## Table of computed minimum direct gap, ionisation energy and electron affinity for single layers that contain chlorine

We report the minimum direct gap, ionisation energy and electron affinity of 10 single layers that contain chlorine. Every value results from a calculation with LDA in VASP. Before computing these values, we optimize the structures with PBE+D3(BJ).

| crystal | minimum direct gap (eV) | ionisation energy (eV) | electron affinity (eV) |
|---|---|---|---|
| NaBiCl4 | 2.9 | 7.8 | 5.08 |
| CuTe2Cl | 1.1 | 5.3 | 4.42 |
| CdBiClO2 | 3.1 | 7.1 | 4.08 |
| NaNbCl6 | 2.2 | 7.8 | 5.59 |
| NbS2Cl2 | 1.6 | 5.8 | 4.26 |
| MgCdCl4 | 4.1 | 8.1 | 4.02 |
| AlAgCl4 | 3.2 | 6.6 | 3.60 |
| BiClO | 3.4 | 7.7 | 5.02 |
| CdCl2 | 3.7 | 8.2 | 4.47 |
| In2NCl | 1.0 | 5.9 | 4.91 |

A higher ionisation energy mostly goes with a larger minimum direct gap in this set. NaNbCl6 and AlAgCl4 illustrate a departure: the ionisation energy is 7.8 eV for NaNbCl6 and 6.6 eV for AlAgCl4, but the minimum direct gap of NaNbCl6 (2.2 eV) is smaller than that of AlAgCl4 (3.2 eV).